Fermi velocities of crystals of three elements

We ran MS2 calculations in VASP 6.6.1 for 9 crystals of three elements, and the table gives their Fermi velocities. These calculations start from structures that had already been relaxed with r2SCAN. The mean atomic mass is fixed by the chemical formula rather than computed.

| crystal | structure | mean Fermi velocity (×10⁵ m/s) | mean atomic mass (u) |
|---|---|---|---|
| HfTi2N | Cmmm | 3.725 | 72.06 |
| In2SbN | R3m | 4.927 | 91.35 |
| Ni2AuSn | F-43m | 5.893 | 108.27 |
| Ni2AuBi | F-43m | 3.674 | 130.83 |
| TiVC2 | R-3m | 4.318 | 30.71 |
| TiAl2W | Pmmm | 4.283 | 71.42 |
| TaNbW2 | P2/m | 5.632 | 160.38 |
| TiNbC2 | R-3m | 6.438 | 41.20 |
| TiMoN2 | R-3m | 5.370 | 42.96 |

Of all entries, TiNbC2 has the highest Fermi velocity (6.438 ×10⁵ m/s) and Ni2AuBi the lowest Fermi velocity (3.674 ×10⁵ m/s). Sorting the crystals by Fermi velocity leaves the mean atomic masses without a clear trend. For HfTi2N and Ni2AuBi the Fermi velocity is almost the same, 3.725 ×10⁵ m/s and 3.674 ×10⁵ m/s, but the mean atomic masses differ clearly, at 72.06 u and 130.83 u.